Table of substitution energy, change in volume per atom and distance to the site's neighbours for lithium-doped crystals

Using UPET 0.3.1 with PET-OMat-S, we computed the substitution energy, change in volume per atom and distance to the site's neighbours of 17 lithium-doped crystals. The results are listed in the table.

| crystal | crystal structure | defect | substitution energy (eV) | change in volume (%) | mean distance to neighbours (Å) |
|---|---|---|---|---|---|
| SrMgF4 | Cmc2_1 | Li-doped, cell of 24 atoms | 5.13 | 0.350 | 2.0657 |
| MgSnO3 | R-3 | Li-doped, cell of 40 atoms | 2.85 | 0.614 | 2.2318 |
| Ta3Nb | Fm-3m | Li-doped, cell of 32 atoms | 1.39 | −0.527 | 2.8319 |
| LaZn | CsCl type | Li-doped, cell of 32 atoms | 0.73 | 0.541 | 3.3365 |
| LaMgNi4 | F-43m | Li-doped, cell of 24 atoms | 0.19 | −0.903 | 2.9773 |
| Al5CuW2 | Cmmm | Li-doped, +1.6% biaxial strain in the (110) plane, cell of 32 atoms | 0.15 | 0.064 | 2.7433 |
| ZrCuSi2 | P4/nmm | Li-doped, cell of 32 atoms | 0.10 | 0.195 | 2.5323 |
| NaF | rock salt | Li-doped, cell of 32 atoms | −0.14 | −1.980 | 2.2245 |
| MgAl2Cu | Cmcm | Li-doped, cell of 48 atoms | −0.14 | −0.265 | 2.9799 |
| Cu | fcc | Li-doped, cell of 27 atoms | −0.23 | 0.086 | 2.5554 |
| ZnSe | P6_3mc | Li-doped, cell of 36 atoms | −0.28 | 0.137 | 2.5005 |
| Zn3Cd3SeS5 | Cm | Li-doped, cell of 24 atoms | −0.29 | 0.505 | 2.5104 |
| Mg3ZnO4 | Cmmm | Li-doped, cell of 32 atoms | −0.30 | −0.230 | 2.1806 |
| Be3Te2S | Cc | Li-doped, cell of 36 atoms | −0.35 | 1.302 | 2.2691 |
| ZnAg2 | I4/mmm | Li-doped, cell of 27 atoms | −0.53 | −0.250 | 2.8273 |
| Zn3N2 | Ia-3 | Li-doped, cell of 40 atoms | −0.88 | −0.702 | 2.1585 |
| NiPd5 | P-3m1 | Li-doped, cell of 24 atoms | −1.20 | −0.814 | 2.7638 |

No clear relation between change in volume per atom and substitution energy could be seen in this table. Splitting the table into the 5 crystals that contain magnesium and the rest gave a mean substitution energy of 1.55 eV for the first group and −0.13 eV for the second. Only neutral defects were considered, with energies given relative to exchanging atoms with the pure elements.